We consider 7 crystals that contain molybdenum. Their band gaps were calculated with VASP at the G0W0@r2SCAN level and are listed below. Before the present calculations, all structures were relaxed with r2SCAN+D3(BJ). The mean atomic mass is not a result of the calculations. It follows directly from the chemical formula.

| crystal | structure | band gap (eV) | mean atomic mass (u) |
|---|---|---|---|
| WMo3Se8 | Imm2 | 1.24 | 91.95 |
| WMo3Se6S2 | Cm | 1.25 | 84.14 |
| WMo3Se4S4 | Cm | 1.29 | 76.32 |
| WMoS4 | Cm | 1.34 | 68.01 |
| WMo3SeS7 | Cm | 1.33 | 64.59 |
| WMo3S8 | Imm2 | 1.35 | 60.68 |
| MoF6 | Pnma | 7.61 | 29.99 |

The mean atomic mass and the band gap tend to move in opposite directions: where the mean atomic mass is higher, the band gap is usually smaller. An exception is WMoS4. Its mean atomic mass of 68.01 u exceeds the 64.59 u of WMo3SeS7, but its band gap, 1.34 eV, is larger than that of WMo3SeS7, 1.33 eV. MoF6 shows the largest band gap in the table (7.61 eV), while the smallest belongs to WMo3Se8 (1.24 eV).